# Computed density of states near the Fermi level and net spin moment per atom of selected crystals of three elements

Listed are 11 crystals of three elements with their density of states near the Fermi level and net spin moment per atom, as calculated by PW91 in FLEUR. Prior to these calculations, the structures had been relaxed with PBEsol.

| crystal | DOS within 0.2 eV of the Fermi level (states/eV per atom) | net moment per atom (μB) |
|---|---|---|
| Pr2CuO4 (I4/mmm) | 2.83 | 0.5 |
| MnFeCo (Fmm2) | 1.54 | 1.7 |
| Co2RhRu (P3m1) | 1.05 | 0.7 |
| Mn3Ni2Pt3 (P4mm) | 1.05 | 1.5 |
| MgMnBi (half-Heusler) | 0.88 | 1.2 |
| Fe4Ni3Pt (I4/mmm) | 0.63 | 1.6 |
| MnAlGe (P4/nmm) | 0.50 | 0.6 |
| TaMnH (Amm2) | 0.48 | 0.4 |
| Mn3ZnO4 (R-3m) | 0.42 | 1.8 |
| TiCrN2 (P4/mmm) | 0.34 | 0.6 |
| GdAl3Cu (I4mm) | 0.28 | 1.4 |

A clear connection between the density of states near the Fermi level and the net spin moment per atom is not apparent in these data. The highest density of states near the Fermi level in the table is found for Pr2CuO4 (2.83 states/eV per atom), the lowest for GdAl3Cu (0.28 states/eV per atom).